Table of substitution energy and change in volume per atom for point defects in crystals that contain bismuth

The table lists the substitution energy and change in volume per atom of 8 point defects in crystals that contain bismuth, calculated with r2SCAN in GPAW 26.7.0.

```
crystal     crystal structure                      defect  substitution energy (eV)  change in volume (%)
NaBiF4                   R-3m  Zn-doped, cell of 24 atoms                      2.12                -6.030
YPtBi            half-Heusler  Sb-doped, cell of 24 atoms                     -0.55                -0.673
AuSnBi                   P3m1  Sb-doped, cell of 27 atoms                     -0.04                -0.214
Ba4Bi3                  I-43d  Pb-doped, cell of 28 atoms                      1.16                 0.177
YBiO4                I4_1/amd  Pb-doped, cell of 24 atoms                      7.86                 0.239
Ga2InBi2Sb               P3m1  Si-doped, cell of 24 atoms                      1.23                 0.659
Y2NiPdBi2                 R3m  Cu-doped, cell of 24 atoms                      0.80                 0.903
AgBiTe2                  R-3m   I-doped, cell of 28 atoms                     -0.05                 0.930
```

The substitution energy is highest for Pb-doped YBiO4, with 7.86 eV, and lowest for Sb-doped YPtBi, with -0.55 eV. No consistent trend connects the substitution energy with the change in volume per atom in this table. All defects are treated as neutral. Their energies are given for exchange of atoms with the pure elements.